### Computed mean nearest-neighbour distance, density and density of states near the Fermi level of crystals that contain platinum

Listed are 9 crystals that contain platinum with their mean nearest-neighbour distance, density and density of states near the Fermi level, all calculated with PBE as implemented in Quantum ESPRESSO 7.5.

| crystal | mean nearest-neighbour distance (Å) | density (g/cm³) | DOS within 0.2 eV of the Fermi level (states/eV per atom) |
|---|---|---|---|
| In3Pt2 (P-3m1) | 2.76 | 11.716 | 0.25 |
| Pd3PtSi4 (Pm) | 2.45 | 8.592 | 0.29 |
| Ni2PtSi6 (P-3m1) | 2.36 | 6.127 | 0.30 |
| CdAu2Pt2Ge (P-6m2) | 2.72 | 15.436 | 0.39 |
| Cu5Pt3 (P2/m) | 2.61 | 13.980 | 0.56 |
| FeNiPtW (P4mm) | 2.61 | 14.992 | 0.81 |
| AuPt (P4/mmm) | 2.84 | 19.515 | 0.82 |
| NiPdPt2 (Pmmm) | 2.69 | 15.924 | 1.57 |
| Pt2Ir (Immm) | 2.75 | 21.196 | 1.73 |

The densities of states near the Fermi level span 0.25 states/eV per atom (In3Pt2) to 1.73 states/eV per atom (Pt2Ir). As a rule, though not strictly, densities of states near the Fermi level and densities rise together in this table. Compare Ni2PtSi6 with In3Pt2: the density of states near the Fermi level is 0.30 states/eV per atom against 0.25 states/eV per atom, while the density is 6.127 g/cm³ against 11.716 g/cm³, so the density of Ni2PtSi6 is lower despite its higher density of states near the Fermi level.